### Computed Poisson's ratio, bulk modulus, density and Young's modulus for a set of crystals of space group Cm

Listed in this table are 9 crystals of space group Cm, together with their Poisson's ratio, bulk modulus, density and Young's modulus. All values were calculated with PET-OMat-S using UPET.

```
crystal	Poisson's ratio	bulk modulus (GPa)	density (g/cm³)	Young's modulus (GPa)
TaNb3VN5	0.229	325.3	9.1	528.1
ZrHf5CN5	0.253	246.9	12.4	366.0
Hf5P2CN2	0.257	177.6	11.4	258.7
AlInB2Sb4	0.277	54.0	5.3	72.4
Cs4Sb3As3	0.280	9.8	4.0	13.0
Al5Ru3Mo3	0.307	162.8	7.3	188.6
GaCdCuS3	0.318	63.4	4.5	69.1
ZnHgS2	0.329	57.9	5.9	59.4
BiAsSe4	0.337	28.6	6.0	28.1
```

- In general, a higher bulk modulus is accompanied by a higher density, though the relation is not strict.
- The tendency does not hold for GaCdCuS3 and BiAsSe4. With a bulk modulus of 63.4 GPa, GaCdCuS3 lies above BiAsSe4 at 28.6 GPa, yet the density of GaCdCuS3 is lower, with 4.5 g/cm³ against 6.0 g/cm³.
- The density ranges from 4.0 g/cm³ for Cs4Sb3As3 to 12.4 g/cm³ for ZrHf5CN5.